### Crystals that contain lead: formation energy, band gap and mean nearest-neighbour distance

We use Quantum ESPRESSO with PBEsol to calculate the formation energy, band gap and mean nearest-neighbour distance of 9 crystals that contain lead. The table shows the results. The formula of each crystal fixes its mean atomic mass, so this column is not a result of the calculations.

| crystal | structure | formation energy (eV/atom) | band gap (eV) | mean nearest-neighbour distance (Å) | mean atomic mass (u) |
|---|---|---|---|---|---|
| HgPb3Te4 | R3m | -0.113 | 0.4 | 2.968 | 166.57 |
| Pb5Te4Se | I4/mmm | -0.394 | 0.4 | 3.145 | 162.54 |
| RbPb2I5 | I4/mcm | -1.039 | 1.9 | 3.243 | 141.80 |
| SiSnPbC | Pmn2_1 | 0.238 | 0.0 | 2.284 | 91.50 |
| CdSnPbCl6 | P312 | -1.073 | 1.6 | 2.682 | 72.34 |
| GePbO4 | Cmmm | -1.244 | 0.0 | 1.948 | 57.30 |
| BaFe2PbO6 | P4/mmm | -1.630 | 0.0 | 2.083 | 55.22 |
| HfAl2PbO6 | R32 | -2.640 | 2.4 | 1.970 | 53.56 |
| CaZr2PbO6 | P4mm | -2.914 | 2.9 | 2.109 | 52.57 |

As a rule, the table shows a larger mean nearest-neighbour distance for crystals whose mean atomic mass is higher. GePbO4 does not follow this trend. Its mean atomic mass is higher than that of CaZr2PbO6 (57.30 u against 52.57 u), but its mean nearest-neighbour distance is smaller (1.948 Å against 2.109 Å). The mean nearest-neighbour distance ranges from 1.948 Å for GePbO4 up to 3.243 Å for RbPb2I5.